**Calculated lattice parameter a and formation energy of crystals with the zinc-blende structure**

The table below lists the lattice parameter a and formation energy of 7 crystals with the zinc-blende structure, all of which were calculated with revTPSS in VASP 6.6.1.

```
crystal   a (Å)  formation energy (eV/atom)
GeSn     6.1391                        0.02
CuSe     5.4345                        0.01
InSb     6.5462                       −0.03
AlSb     6.1804                       −0.09
GaSb     6.1243                       −0.10
NbN      4.7786                       −0.54
CdSe     6.1534                       −0.55
```

No consistent trend links the lattice parameter a to the formation energy across these crystals. For the series AlSb −0.09 eV/atom, GaSb −0.10 eV/atom, InSb −0.03 eV/atom, in which one element is exchanged for heavier members of its group, the formation energy changes direction along the way.